Computed formation energy, volume per atom and density of crystals of space group P6_3/mmc

For 10 crystals of space group P6_3/mmc we compute the formation energy, volume per atom and density with PBEsol in the unnamed plane-wave code. The table gives the values.

```
crystal  formation energy (eV/atom)  volume per atom (Å³)  density (g/cm³)
RbBa3                         0.133                64.168              3.2
YAl3                         -0.456                19.168              3.7
LuAl3                        -0.400                18.093              5.9
LiNbCl3                      -1.172                27.373              2.5
Ni3Sn                        -0.223                12.420              9.9
SrNiS3                       -0.916                19.219              4.2
RbAuTe2                      -0.248                32.270              6.9
BaTiS3                       -1.758                21.838              4.3
HfMn2                        -0.299                13.491             11.8
VIr3                         -0.514                13.614             19.1
```

- The volume per atom spans from 12.420 Å³ for Ni3Sn to 64.168 Å³ for RbBa3.
- The volume per atom and the density tend to run in opposite directions: where the volume per atom is larger, the density is usually lower.
- A comparison of RbAuTe2 and YAl3 runs against this tendency. RbAuTe2 has the larger volume per atom of the two (32.270 Å³ against 19.168 Å³), while its density (6.9 g/cm³) is higher than that of YAl3 (3.7 g/cm³).
- The crystal RbAuTe2 is denser than YAl3 even though its volume per atom is larger. The reason is that its atoms are heavier on average, 134 u against 42 u, and density is the mean atomic mass divided by the volume per atom.
- HfMn2 and VIr3 have nearly the same volume per atom (13.491 Å³ and 13.614 Å³), but clearly different values of the density (11.8 g/cm³ and 19.1 g/cm³).